**Films with (110) faces: work function, density of states near the Fermi level and mean nearest-neighbour distance**

We look at 6 films with (110) faces. The table gives their work function, density of states near the Fermi level and mean nearest-neighbour distance. The values were calculated in VASP with PBEsol.

| crystal | crystal structure | film | work function (eV) | DOS within 0.2 eV of the Fermi level (states/eV per atom) | mean nearest-neighbour distance (Å) |
|---|---|---|---|---|---|
| MgZrGaRu(110) | F-43m | 4.5 Å | 3.661 | 1.30 | 2.592 |
| Zr2CuPt(110) | – | 9 Å, Cu at the surface | 3.792 | 1.00 | 2.705 |
| NbAlNi2(110) | Heusler | 8.4 Å | 4.356 | 0.80 | 2.461 |
| RuSi(110) | CsCl type | 4.1 Å | 4.890 | 0.79 | 2.456 |
| Al4Co2NiPt(110) | P4/mmm | 6.0 Å | 4.942 | 0.74 | 2.455 |
| ZnGaNi2(110) | P4/mmm | 4.0 Å | 4.717 | 0.69 | 2.467 |

As a rule, the work function is smaller in the crystals whose mean nearest-neighbour distance is larger. The rule is not strict. Zr2CuPt(110) has a larger mean nearest-neighbour distance than MgZrGaRu(110) (2.705 Å against 2.592 Å). Yet its work function is larger: 3.792 eV against 3.661 eV. The mean work function is 4.672 eV for the 3 crystals that contain nickel. For the others it is 4.114 eV.